Table of mean nearest-neighbour distance and surface energy for films with (110) faces that contain gold

Calculations with EAM in LAMMPS 22 Jul 2025 supplied the mean nearest-neighbour distance and surface energy shown below for 11 films with (110) faces that contain gold.

```
crystal	crystal structure	film	mean nearest-neighbour distance (Å)	surface energy (J/m²)
MgAu(110)	CsCl type	4.7 Å	2.8023	0.41
TiAg2Au(110)	P4/mmm	4.8 Å	2.7880	0.90
AuPt(110)	P4/mmm	11.9 Å	2.7877	0.84
AgAu(110)	P4/mmm	10.3 Å	2.7852	1.04
TiAu4(110)	I4/m	9.1 Å	2.7655	1.16
Au(110)	fcc	10.1 Å	2.7455	0.98
AuPd(110)	CsCl type	9.1 Å	2.6857	1.24
CoAu(110)	P4/mmm	9.8 Å	2.6295	1.41
CuAu(110)	P4/mmm	8.2 Å	2.6248	1.41
CuAu3(110)	P4/mmm	6.1 Å	2.6237	1.30
Fe2CoAu(110)	Pmmm	8.7 Å	2.5178	1.43
```

- Crystals with a higher surface energy tend to have a smaller mean nearest-neighbour distance, although the relation is not strict.
- The tendency does not hold for CoAu(110) and CuAu3(110). With a surface energy of 1.41 J/m², CoAu(110) exceeds CuAu3(110) (1.30 J/m²), while its mean nearest-neighbour distance of 2.6295 Å is larger than the 2.6237 Å of CuAu3(110).
- In this table the largest mean nearest-neighbour distance belongs to MgAu(110) (2.8023 Å) and the smallest to Fe2CoAu(110) (2.5178 Å).